The table holds the density, formation energy and volume per atom of 15 crystals that contain niobium. All values are my own calculations with PBEsol, run in VASP 6.6.1.

```
crystal     structure  density (g/cm³)  formation energy (eV/atom)  volume per atom (Å³)
Ti2NbAl6         C222            3.914                       -0.13                  16.5
TiNbAlC         P-3m1            5.334                       -0.68                  14.0
ZrNbGe2O6      P4/mmm            5.381                       -1.97                  13.1
Ti2TaNbSi8         Pm            5.754                       -0.55                  14.3
Ti2NbCN2         Amm2            6.382                       -1.46                   9.9
NbP              Pnma            6.492                       -0.95                  15.8
NbSnO4           R-3m            7.100                       -2.08                  10.7
ZrHf2NbSi4       Pmm2            8.041                       -0.53                  16.9
NbMoCN            R3m            8.427                       -0.56                  10.6
NbWSi2           R-3m            8.639                        0.13                  16.0
NbAl2Ru3       P4/mmm            8.887                       -0.59                  14.0
TaNb4N5          Amm2            9.710                       -1.38                  10.6
ZrTaNbN3         Amm2           10.386                       -1.52                  10.8
NbAlCuPt        F-43m           10.613                       -0.43                  14.8
TaNb        CsCl type           12.931                        0.00                  17.6
```

There is a tendency for the volume per atom to be larger in crystals whose formation energy is higher, but it does not hold for every pair. An exception I find is NbMoCN, whose formation energy (-0.56 eV/atom) is higher than that of ZrNbGe2O6 (-1.97 eV/atom) while its volume per atom (10.6 Å³) is smaller than that of ZrNbGe2O6 (13.1 Å³).

In this set the formation energy is lowest for NbSnO4 (-2.08 eV/atom) and highest for NbWSi2 (0.13 eV/atom). Mean formation energy: -0.32 eV/atom over the 3 crystals that contain silicon, -0.98 eV/atom over the rest.